**Table of maximum shift of a host atom and outward shift of the neighbours for point defects in crystals that contain germanium**

Using tblite 0.8.0 and GFN1-xTB, we obtained the maximum shift of a host atom and outward shift of the neighbours of 10 point defects in crystals that contain germanium, listed in the table that follows.

```
crystal   crystal structure                                                                        defect  max. shift of a host atom (Å)  mean outward shift of neighbours (Å)
Si3GeSn2               P3m1                                           Sn-on-Ge antisite, cell of 24 atoms                          0.188                                 0.130
SiGe4Sn                P3m1                   Sn-on-Ge antisite (next to 3 Ge and 1 Sn), cell of 24 atoms                          0.134                                 0.127
Si3Ge7                  R3m                             Ge-on-Si antisite (site 2 of 3), cell of 30 atoms                          0.032                                 0.025
SiGe2Sn               P-4m2                                           Si-on-Ge antisite, cell of 32 atoms                          0.038                                −0.035
Ge3C                    R3m                                                   C vacancy, cell of 27 atoms                          1.585                                −0.195
Ge7Sn                 I-42m                                                  Sn vacancy, cell of 31 atoms                          0.208                                −0.203
Si2GeC                  R3m  C-on-Ge antisite, +0.5% biaxial strain in the (0001) plane, cell of 28 atoms                          0.330                                −0.316
Ge2Sn                 P-3m1                                           Ge-on-Sn antisite, cell of 24 atoms                          0.635                                −0.325
Si2Ge3Sn              I-4m2                                                  Sn vacancy, cell of 29 atoms                          0.404                                −0.363
Si4Ge3Sn               P3m1                          Si vacancy (next to 1 Si and 3 Sn), cell of 31 atoms                          0.683                                −0.664
```

As a rule, though not a strict one, the maximum shift of a host atom decreases as the outward shift of the neighbours increases. Compare the C vacancy in Ge3C and the Sn vacancy in Si2Ge3Sn. The C vacancy in Ge3C has the larger outward shift of the neighbours, −0.195 Å against −0.363 Å, yet the maximum shift of a host atom of the C vacancy in Ge3C, at 1.585 Å, is larger than the 0.404 Å of the Sn vacancy in Si2Ge3Sn.